We calculated the mean nearest-neighbour distance and band gap of 10 films that contain nitrogen with LDA in CP2K 2026.2, and the table collects the results.

```
crystal       crystal structure                     film  mean nearest-neighbour distance (Å)  band gap (eV)
AlN(001)                      –  10 Å, Al at the surface                                1.984          3.357
AlB2N3(010)                  Cm                    5.3 Å                                1.511          2.598
B3AsN2(100)                Imm2                    8.6 Å                                1.609          1.477
Si3N4(0001)              P6_3/m                    4.4 Å                                1.655          1.405
InN(10-10)             wurtzite                    9.1 Å                                2.084          0.345
YIn2N3(001)                   –   7 Å, In at the surface                                2.336          0.000
VN(11-20)               WC type                    5.4 Å                                1.931          0.000
Y2Sc3N5(001)                  –   11 Å, Y at the surface                                2.204          0.000
ZrN(001)              rock salt                    9.2 Å                                2.191          0.000
VMoN2(10-10)              P-3m1                    9.7 Å                                2.011          0.000
```

- A larger mean nearest-neighbour distance tends to go with a smaller band gap in this table.
- The tendency does not hold for InN(10-10) and VN(11-20). Although InN(10-10) has the larger mean nearest-neighbour distance, 2.084 Å compared with 1.931 Å, its band gap of 0.345 eV is larger than the 0.000 eV of VN(11-20).
- Another exception is AlN(001) compared with B3AsN2(100). Although AlN(001) has the larger mean nearest-neighbour distance, 1.984 Å against 1.609 Å for B3AsN2(100), it has a larger band gap: 3.357 eV against 1.477 eV.
- AlN(001) and VMoN2(10-10) have nearly the same mean nearest-neighbour distance, 1.984 Å and 2.011 Å, but clearly different band gaps, 3.357 eV and 0.000 eV.
- Of all entries, YIn2N3(001) has the largest mean nearest-neighbour distance (2.336 Å) and AlB2N3(010) has the smallest (1.511 Å).